### Calculated band gaps of crystals of two elements

The table lists the band gaps of 9 crystals of two elements, calculated with PBE0 in PySCF. Structure relaxation was done earlier, with PBEsol. Mean atomic masses come directly from the formulas, not from the calculations.

| crystal | structure | mean atomic mass (u) | band gap (eV) |
|---|---|---|---|
| NaCl | rock salt | 29.22 | 7.273 |
| CaO | rock salt | 28.04 | 6.468 |
| ZnS | wurtzite | 48.72 | 3.966 |
| SnC | P6_3mc | 65.36 | 3.226 |
| Si2Ge | P-3m1 | 42.93 | 1.899 |
| SiGe | I-4m2 | 50.36 | 1.760 |
| SiSn | Cm | 73.40 | 1.102 |
| Si5Sn3 | Amm2 | 62.07 | 1.082 |
| SiSn | Imm2 | 73.40 | 0.926 |

Across the table the band gap ranges from 0.926 eV for SiSn (Imm2) to 7.273 eV for NaCl. The band gap mostly runs against the mean atomic mass. A crystal whose mean atomic mass is higher usually has a smaller band gap. SnC and SiGe break the pattern. SnC has the higher mean atomic mass, 65.36 u to 50.36 u, but its band gap is larger, 3.226 eV to 1.760 eV. Among the 5 crystals that contain silicon, the band gap averages 1.354 eV. The other crystals average 5.233 eV.